### Surface energy and electron affinity for a set of films that contain calcium

Using the unnamed code with HSE06, I obtained surface energy and electron affinity for 11 films that contain calcium. These are listed in the table.

| crystal | crystal structure | film | surface energy (J/m²) | electron affinity (eV) |
|---|---|---|---|---|
| SrCa4O5(010) | C2/m | 3.4 Å | 1.2 | 1.152 |
| CaO2(010) | C2/c | 7.1 Å | 1.3 | 1.214 |
| CaF2(311) | fluorite | 11.4 Å | 1.0 | 1.219 |
| Ca2PN3(001) | Cmce | 11.2 Å | 1.2 | 1.251 |
| Ca2SF2(11-20) | P-3m1 | 9.7 Å | 0.7 | 1.290 |
| CaWO4(101) | I4_1/a | 14.2 Å | 0.6 | 1.350 |
| CaMoO4(101) | I4_1/a | 4.7 Å | 0.4 | 2.192 |
| CaCu2S2(11-20) | P-3m1 | 7.7 Å | 0.6 | 2.370 |
| Ca2Ge3O8(110) | C2/m | 15.4 Å | 0.9 | 2.996 |
| Ca2SnO4(100) | Pbam | 11.5 Å | 1.6 | 3.481 |
| CaSnO3(11-20) | R-3 | 8.3 Å | 1.2 | 3.487 |

The electron affinity and the surface energy do not appear to be related in any clear way here. The largest electron affinity in the table belongs to CaSnO3(11-20) (3.487 eV), the smallest to SrCa4O5(010) (1.152 eV).